Table of lattice parameter a, band gap and formation energy for crystals of space group I-42m that contain oxygen

This table contains calculated lattice parameter a, band gap and formation energy for 6 crystals of space group I-42m that contain oxygen. Method: mBEEF. Program: VASP.

<table>
<tr><th>crystal</th><th>a (Å)</th><th>band gap (eV)</th><th>formation energy (eV/atom)</th></tr>
<tr><td>SrCaTi2O6</td><td>5.4581</td><td>2.59</td><td>-3.43</td></tr>
<tr><td>Zr3SnO8</td><td>5.0930</td><td>4.28</td><td>-3.22</td></tr>
<tr><td>ZrSn3O8</td><td>5.0649</td><td>2.42</td><td>-2.19</td></tr>
<tr><td>Mn2AlAgO4</td><td>4.9434</td><td>0.25</td><td>-2.01</td></tr>
<tr><td>AlCd2AgO4</td><td>5.1255</td><td>0.46</td><td>-1.65</td></tr>
<tr><td>Al4CN2O</td><td>4.3789</td><td>2.65</td><td>-1.54</td></tr>
</table>

- The largest lattice parameter a in the table belongs to SrCaTi2O6 (5.4581 Å), the smallest lattice parameter a to Al4CN2O (4.3789 Å).
- Where the formation energy is higher, the lattice parameter a is mostly smaller.
- The tendency does not hold in every case. Compare AlCd2AgO4 and ZrSn3O8: the former has the higher formation energy (-1.65 eV/atom against -2.19 eV/atom), but its lattice parameter a is larger (5.1255 Å against 5.0649 Å).
- Mean lattice parameter a: 4.8159 Å for the 3 crystals that contain aluminium, 5.2053 Å for the rest.